Calculated change in volume per atom and distance to the site's neighbours of oxygen-doped crystals

Calculations with PBE, run in VASP, supplied the change in volume per atom and distance to the site's neighbours of the 14 oxygen-doped crystals collected in the table below.

```
crystal,crystal structure,defect,change in volume (%),mean distance to neighbours (Å)
Y2Sc2InN5,C2/m,"O-doped, cell of 30 atoms",-0.22,2.43
In2PN,P3m1,"O-doped, cell of 36 atoms",0.99,2.40
Zr2CN,P4/mmm,"O-doped, cell of 32 atoms",0.10,2.40
Hf4C3N,P4/mmm,"O-doped, +1.6% biaxial strain in the (001) plane, cell of 32 atoms",0.06,2.39
HfC,rock salt,"O-doped, cell of 32 atoms",-0.27,2.37
Si3C,P-4m2,"O-doped, cell of 32 atoms",0.99,2.31
Ta2Nb3CN4,P3m1,"O-doped, cell of 40 atoms",-0.23,2.26
Ta3NbC4,P-6m2,"O-doped, cell of 32 atoms",-0.04,2.23
AlGa2In3N6,P3m1,"O-doped, cell of 48 atoms",0.36,2.14
Ga2InN3,P3m1,"O-doped, cell of 36 atoms",1.01,2.11
Ge3N4,P31c,"O-doped, cell of 28 atoms",2.28,1.95
Si2GeN4,I-42d,"O-doped, cell of 28 atoms",1.78,1.92
MnCoF4,Cmm2,"O-doped, cell of 24 atoms",-2.52,1.91
WN2,Fd-3m,"O-doped, cell of 24 atoms",0.18,1.89
```

O-doped WN2 has the smallest distance to the site's neighbours in the table (1.89 Å), and O-doped Y2Sc2InN5 the largest (2.43 Å). No consistent relation between the change in volume per atom and the distance to the site's neighbours emerges from these values. Averaged over the 6 crystals that contain carbon, the distance to the site's neighbours comes to 2.33 Å. The remaining crystals average 2.09 Å.